The workflow computed electronic permittivity and minimum direct gap for 9 crystals that contain niobium. It used PBE as the method and Quantum ESPRESSO as the program. The results are collected in the following table. The calculations start from structures that had already been relaxed with PBEsol. The chemical formula alone gives the mean atomic mass. It is listed for reference, not as a calculated result.

| crystal | structure | electronic relative permittivity | mean atomic mass (u) | minimum direct gap (eV) |
|---|---|---|---|---|
| LiNbO3 | R3c | 5.4 | 29.6 | 3.5 |
| RbNbO3 | Amm2 | 5.3 | 45.3 | 3.0 |
| NbCu3Te4 | P-43m | 10.7 | 99.2 | 1.4 |
| KNbO3 | Amm2 | 5.5 | 36.0 | 2.8 |
| SrNb2O6 | P4/mmm | 6.0 | 41.0 | 2.2 |
| NbCu3Se4 | P-43m | 7.8 | 74.9 | 1.8 |
| NaLiNb2O6 | R3 | 5.3 | 31.2 | 3.2 |
| KNbO3 | R3m | 5.5 | 36.0 | 3.1 |
| KNbO3 | P4mm | 5.7 | 36.0 | 2.5 |

Sorting by electronic permittivity gives a rough picture of the minimum direct gap. Crystals with a higher electronic permittivity mostly have a smaller minimum direct gap. The tendency does not hold for every pair. For LiNbO3, the electronic permittivity is higher than for RbNbO3 (5.4 and 5.3), but the minimum direct gap is larger (3.5 eV and 3.0 eV). For LiNbO3, the minimum direct gap is 3.5 eV. No other crystal in the table reaches this value. At the other end, NbCu3Te4 has the smallest minimum direct gap, 1.4 eV.